### Young's modulus and lattice parameter b for a set of crystals of space group Fddd

Calculated with MACE-MPA-0 in MACE, the Young's modulus and lattice parameter b of 8 crystals of space group Fddd are collected in the table below.

| crystal | Young's modulus (GPa) | b (Å) |
|---|---|---|
| Rb2Pd3Te4 | 16 | 11.8969 |
| RbRu2Ge2 | 76 | 10.7503 |
| LaHO | 84 | 9.2551 |
| InHO | 125 | 7.7389 |
| YHO | 128 | 8.6163 |
| ScHO | 163 | 7.9154 |
| HfSi2 | 217 | 8.5680 |
| Al2Ru | 255 | 8.0139 |

- Lattice parameter b and Young's modulus tend to move in opposite directions here, with some exceptions.
- Compare HfSi2 with InHO. The lattice parameter b of HfSi2 is larger (8.5680 Å against 7.7389 Å), yet its Young's modulus (217 GPa) is higher than that of InHO (125 GPa).
- At the top of the Young's modulus range sits Al2Ru with 255 GPa. At the bottom is Rb2Pd3Te4 with 16 GPa.